Computed minimum direct gaps of crystals of space group P3m1

I ran PBEsol calculations in CP2K 2026.2 for 9 crystals of space group P3m1, and the table gives the minimum direct gaps that came out of them. Before these calculations, I relaxed the crystal structures with r2SCAN. Unlike the other columns, the mean atomic mass follows from the formula alone.

```
crystal,mean atomic mass (u),minimum direct gap (eV)
TiSiC2,25.0,1.324
CaTiN2,29.0,2.045
GaAlN2,31.2,2.482
TiZnN2,35.3,1.347
HfSi3C4,38.8,1.299
ZrHfSiO6,43.8,2.427
Mg3HgS4,50.2,1.204
ZrCdN2,57.9,1.237
HgPb3S4,118.8,0.807
```

On the whole, the minimum direct gap is smaller where the mean atomic mass is higher, though not in every case. ZrHfSiO6 and TiSiC2 go against this: with 43.8 u against 25.0 u, ZrHfSiO6 has the higher mean atomic mass, while its minimum direct gap (2.427 eV) is larger than that of TiSiC2 (1.324 eV).